The table below lists surface energy and mean nearest-neighbour distance for 10 films with (100) faces that contain oxygen. All values were calculated at the SevenNet-l3i5 level with SevenNet 0.13.0.

| crystal | crystal structure | film | surface energy (J/m²) | mean nearest-neighbour distance (Å) |
|---|---|---|---|---|
| MgZnO2(100) | Pmn2_1 | 9.8 Å | 1.098 | 1.95 |
| SiO2(100) | rutile | 6.4 Å | 1.051 | 1.74 |
| Sr2TiNbO6(100) | I4/m | 11.3 Å | 0.987 | 2.06 |
| BaTa2O6(100) | Pbam | 9.1 Å | 0.738 | 2.01 |
| Al2O3(100) | C2/m | 17.2 Å | 0.638 | 1.80 |
| ZrTiO4(100) | C2/m | 6.1 Å | 0.489 | 1.91 |
| NbVO5(100) | Pmn2_1 | 3.7 Å | 0.451 | 1.77 |
| ZnSO4(100) | I-4 | 5.0 Å | 0.331 | 1.55 |
| CdSO4(100) | Pmn2_1 | 16.4 Å | 0.322 | 1.62 |
| RbO(100) | Immm | 4.2 Å | 0.264 | 2.08 |

Sorting the crystals by mean nearest-neighbour distance gives no systematic ordering of the surface energy.